Layer spacing and mean nearest-neighbour distance for a set of sheets that contain tellurium

The layer spacing and mean nearest-neighbour distance of 20 sheets that contain tellurium were computed with r2SCAN+D3(BJ) in VASP. The table collects the results.

```
crystal	form	layer spacing (Å)	mean nearest-neighbour distance (Å)
InSbTe2Se	2 layers	10.02	2.924
Sb2Te3	2 layers	10.36	3.028
HfTaTe4	2 layers	6.81	2.819
NbRhTe2Se2	2 layers	6.50	2.577
As2Te3	2 layers	7.28	2.702
WMoTe2Se2	3 layers	6.79	2.614
GaSb3Te2SeS3	2 layers	9.42	2.623
Mo4Te2SeS5	2 layers	6.64	2.461
WTeSe	4 layers	6.74	2.601
GaIn5Te3Se3	2 layers	8.70	2.637
Bi2TeSe2	parallel, Se over Se	10.97	2.938
HgPbTe2	parallel, Te over Hg	8.57	2.890
TiSnTe2Se2	2 layers	6.52	2.664
AsPTe3	3 layers	7.25	2.645
Ga2TeS	2 layers	8.08	2.462
In2Te3	2 layers	9.75	2.925
BiSb3Te4Se2	2 layers	10.21	2.971
In4TeSeS2	2 layers	8.60	2.583
InSbTe3	2 layers	10.25	2.963
GaInTeSe	3 layers	8.46	2.633
```

Crystals with a larger mean nearest-neighbour distance mostly have a larger layer spacing as well. For TiSnTe2Se2 and Ga2TeS the order is not as expected. TiSnTe2Se2 has a larger mean nearest-neighbour distance (2.664 Å against 2.462 Å) and a smaller layer spacing (6.52 Å against 8.08 Å). A second deviation occurs for HfTaTe4 and GaSb3Te2SeS3. Although the mean nearest-neighbour distance of HfTaTe4 is larger (2.819 Å against 2.623 Å), its layer spacing is smaller (6.81 Å against 9.42 Å). Although GaSb3Te2SeS3 and AsPTe3 have similar mean nearest-neighbour distances, 2.623 Å and 2.645 Å, their layer spacings of 9.42 Å and 7.25 Å are clearly different. Bi2TeSe2 has the largest layer spacing, at 10.97 Å, and NbRhTe2Se2 the smallest, at 6.50 Å. Averaged over the 5 crystals that contain antimony, the layer spacing is 10.05 Å. The other crystals average 7.84 Å.